# Formation energy and volume per atom for a set of crystals that contain niobium

The table lists the formation energy and volume per atom of 14 crystals that contain niobium, as calculated with WC in Quantum ESPRESSO.

```
crystal,formation energy (eV/atom),volume per atom (Å³)
TaNb2 (cubic Laves),0.12,18.213
NbGe3 (I4/mmm),0.07,16.913
NbFeSb (half-Heusler),-0.39,17.105
NbPd3 (I4/mmm),-0.47,15.093
NbMoSi4 (P4/mmm),-0.54,13.995
TaNb3C4 (Pm-3m),-0.64,11.078
TiNbAl2Ru4 (P4/mmm),-0.70,14.080
TaNbP2 (Imm2),-1.05,15.603
ZrNbN2 (P-6m2),-1.59,11.116
Nb4TlO5F (P4/mmm),-2.19,13.255
KNb4O5F (P4/mmm),-2.40,13.055
Rb2TaNbO6 (Fm-3m),-2.58,13.041
ScNbO4 (P-4m2),-3.04,10.405
LuNbO4 (P-4m2),-3.11,10.824
```

A higher formation energy is in general accompanied by a larger volume per atom. One departure is seen for TaNb3C4, whose formation energy of -0.64 eV/atom is higher than the -2.19 eV/atom of Nb4TlO5F, while its volume per atom of 11.078 Å³ is smaller than the 13.255 Å³ of Nb4TlO5F. A mean volume per atom of 12.116 Å³ is found for the 5 crystals that contain oxygen. The others average 14.800 Å³. Some of these crystals exist only on paper, and calculations of this kind do not reveal whether all of them can be made.